# Crystals of three elements compared by elastic constant C12 and Young's modulus

Calculations with PBE in the unnamed plane-wave code supplied the elastic constant C12 and Young's modulus shown for the 13 crystals of three elements in this table. Mean atomic masses are listed for reference. They follow from the formulas rather than from the calculations.

| crystal | structure | mean atomic mass (u) | C12 (GPa) | Young's modulus (GPa) |
|---|---|---|---|---|
| Eu3Te2S | P-3m1 | 123.86 | 17.4 | 66 |
| HgPd3C | Pm-3m | 106.37 | 132.8 | 70 |
| Na3TlTe3 | Pm-3m | 93.74 | 9.9 | 15 |
| TiCo2Hg | Heusler | 91.58 | 152.5 | 133 |
| Cd2SeS | P4/mmm | 83.96 | 48.5 | 80 |
| In3AsN2 | I-4m2 | 74.57 | 66.8 | 75 |
| YTlO3 | R32 | 68.26 | 113.6 | 104 |
| Al2SbAs | P3m1 | 62.66 | 36.3 | 81 |
| GaInS2 | P4/mmm | 62.17 | 46.6 | 63 |
| NiPtF6 | R-3 | 45.97 | 7.0 | 70 |
| HfTi4N5 | R-3m | 44.00 | 134.0 | 436 |
| LaAlO3 | cubic perovskite | 42.78 | 124.4 | 315 |
| LiCuCl2 | P3m1 | 35.35 | 30.2 | 27 |

- The elastic constant C12 ranges from 7.0 GPa for NiPtF6 to 152.5 GPa for TiCo2Hg.
- On the whole, the elastic constant C12 follows the Young's modulus. Where the Young's modulus is higher, the elastic constant C12 is usually higher too.
- Not every pair follows it, however. For Al2SbAs the Young's modulus is 81 GPa and for HgPd3C it is 70 GPa, so Al2SbAs has the higher Young's modulus, but its elastic constant C12 of 36.3 GPa is lower than the 132.8 GPa found for HgPd3C.
- The same pattern is broken again by NiPtF6 and LiCuCl2. Here NiPtF6 shows the higher Young's modulus (70 GPa, while LiCuCl2 has 27 GPa), and still the elastic constant C12 of NiPtF6, 7.0 GPa, is lower than the 30.2 GPa of LiCuCl2.